Calculated electron affinity, ionisation energy and minimum direct gap for 13 films that contain phosphorus. Method: HSE06. Code: VASP 6.6.1. Geometry came from an earlier relaxation with PBEsol, not with the method used here.

| crystal | crystal structure | film | electron affinity (eV) | ionisation energy (eV) | minimum direct gap (eV) |
|---|---|---|---|---|---|
| In3As2P(010) | Imm2 | 19.2 Å | 4.016 | 5.281 | 1.26 |
| Al2InP3(010) | Imm2 | 5.9 Å | 5.020 | 6.001 | 1.37 |
| In3SbP2(100) | I-4m2 | 8.6 Å | 3.692 | 5.082 | 1.39 |
| Al3AsP2(11-20) | P3m1 | 9.8 Å | 4.498 | 6.047 | 1.72 |
| B2PN(11-20) | R3m | 7.2 Å | 4.412 | 5.460 | 1.77 |
| NaLi5P2(11-20) | P3m1 | 10.8 Å | 1.998 | 3.835 | 1.84 |
| AlInP2(11-20) | P3m1 | 6.0 Å | 4.206 | 6.022 | 2.14 |
| AlGaPN(11-20) | P3m1 | 5.3 Å | 3.965 | 5.967 | 2.23 |
| AlGa4As3P2(11-20) | R3m | 7.9 Å | 3.862 | 5.599 | 2.25 |
| BP(110) | zinc blende | 6.4 Å | 4.839 | 6.255 | 2.34 |
| MgZnPI(11-20) | P3m1 | 8.5 Å | 3.558 | 6.056 | 2.58 |
| Cd2PCl(11-20) | P3m1 | 4.3 Å | 3.316 | 6.122 | 3.20 |
| Al2PN(11-20) | R3m | 3.4 Å | 2.867 | 6.472 | 3.77 |

Minimum direct gap and ionisation energy tend to rise together here. There are exceptions. NaLi5P2(11-20) is an exception with respect to Al2InP3(010). Its minimum direct gap is larger (1.84 eV against 1.37 eV), but its ionisation energy is lower (3.835 eV against 6.001 eV). A further exception is AlGa4As3P2(11-20) versus Al3AsP2(11-20). AlGa4As3P2(11-20) has minimum direct gap 2.25 eV and ionisation energy 5.599 eV. Al3AsP2(11-20) has minimum direct gap 1.72 eV and ionisation energy 6.047 eV. The larger minimum direct gap goes with the lower ionisation energy here too. The minimum direct gap of Al2PN(11-20) is the largest here, 3.77 eV. That of In3As2P(010) is the smallest, 1.26 eV.